What this table holds is the density of states near the Fermi level and maximum atomic spin moment of 7 crystals of space group P3m1. None of it is measured: every value comes from r2SCAN calculations run in Quantum ESPRESSO. The starting point is a set of structures relaxed with PBEsol, a different method from the one behind these results.

| crystal | DOS within 0.2 eV of the Fermi level (states/eV per atom) | max. spin moment of an atom (μB) |
|---|---|---|
| Co7Rh3 | 0.840 | 2.19 |
| VFeC | 0.614 | 2.10 |
| Co3Cu4Pt | 0.463 | 2.03 |
| AlCo3Cu4 | 0.447 | 2.00 |
| VSiC2 | 0.269 | 0.79 |
| ZrVCN | 0.391 | 0.68 |
| TiVCN | 0.411 | 0.67 |

There is a tendency here: where the density of states near the Fermi level is higher, the maximum atomic spin moment is usually larger too. Compare TiVCN with VSiC2. The density of states near the Fermi level is higher for TiVCN (0.411 states/eV per atom against 0.269 states/eV per atom), but the maximum atomic spin moment of TiVCN is smaller (0.67 μB against 0.79 μB).